A computational survey of minimum optical phonon frequency and volume per atom in crystals of two elements

For 10 crystals of two elements, the table lists the minimum optical phonon frequency and volume per atom as computed with revPBE. I ran all calculations in SIESTA 5.4.2.

```
crystal,structure,min. optical phonon at Γ (cm⁻¹),volume per atom (Å³)
Mg2Sn,antifluorite,196,27.030
Al2Cu,CdI2 type,154,14.916
Ga2O3,R-3c,144,10.405
SiO2,P3_221,109,13.357
CoCu2,P-3m1,93,11.912
Cu2O,Pn-3m,88,13.726
MgF2,P4_2/mnm,85,12.036
InP,wurtzite,53,27.409
ZnF2,P4_2/mnm,45,12.703
NiPb2,Pnnm,38,24.907
```

Mg2Sn shows the highest minimum optical phonon frequency in the table, 196 cm⁻¹, while NiPb2 shows the lowest, 38 cm⁻¹. No consistent trend links the minimum optical phonon frequency to the volume per atom among these crystals.

With revPBE, calculated volumes generally come out slightly above measurement, which makes the densities slightly too low.